**Distance to the site's neighbours, maximum atomic spin moment, maximum gap near the Fermi level and change in volume per atom for a set of point defects in crystals that contain fluorine**

Calculations with PBE in Quantum ESPRESSO 7.5 were carried out for 13 point defects in crystals that contain fluorine, and the resulting distance to the site's neighbours, maximum atomic spin moment, maximum gap near the Fermi level and change in volume per atom are collected in the table.

```
crystal     crystal structure                                                               defect  mean distance to neighbours (Å)  max. spin moment of an atom (μB)  max. gap near the Fermi level (eV)  change in volume (%)
BaF2                 fluorite                                                             12.5% Cs                             2.94                              0.07                                6.55                   3.3
SrClF                  P4/nmm                                            K-doped, cell of 24 atoms                             2.72                              0.13                                5.96                   2.7
CaF2                 fluorite                                            O-doped, cell of 24 atoms                             2.40                              0.81                                5.80                   0.6
K2TiF6                  P-3m1                                           Ca-doped, cell of 27 atoms                             2.95                              0.24                                4.75                  −0.4
LiF                    I4/mmm  Cd-doped, +0.5% biaxial strain in the (001) plane, cell of 32 atoms                             2.46                              0.17                                4.36                  13.4
YF3                      Pnma                                                             12.5% Ti                             2.17                              0.72                                4.19                  −2.4
CaMgF4                   Cmmm                                           Ag-doped, cell of 24 atoms                             2.30                              0.55                                4.11                   3.7
KSrCO3F                  Amm2  Bi-doped, +2% biaxial strain in the (11-20) plane, cell of 28 atoms                             2.65                              0.23                                2.58                  −0.8
CsBe2BO3F2                R32                                           Si-doped, cell of 36 atoms                             1.64                              0.09                                2.37                   2.2
ZnF2                   rutile                      25% Ag, +1.6% biaxial strain in the (001) plane                             2.25                              0.53                                2.08                   5.1
ScF3                ReO3 type                                           Mn-doped, cell of 32 atoms                             1.97                              3.33                                1.63                  −1.6
Pt3PO4F3                   R3                                                              12.5% N                             1.80                              0.10                                0.67                  −1.1
RhF3                     R-3c                                                              16.7% O                             1.87                              0.37                                0.35                  −0.9
```

Of all entries, Ca-doped K2TiF6 has the largest distance to the site's neighbours, at 2.95 Å, while Si-doped CsBe2BO3F2 has the smallest distance to the site's neighbours, at 1.64 Å. Where a crystal has a larger distance to the site's neighbours than another, its maximum gap near the Fermi level is in most cases larger as well. An exception is found for Ca-doped K2TiF6 and K-doped SrClF: Ca-doped K2TiF6 has the larger distance to the site's neighbours of the two (2.95 Å against 2.72 Å), yet its maximum gap near the Fermi level is smaller (4.75 eV against 5.96 eV). When only the 3 crystals that contain oxygen are considered, the mean distance to the site's neighbours is 2.03 Å. The rest average 2.40 Å.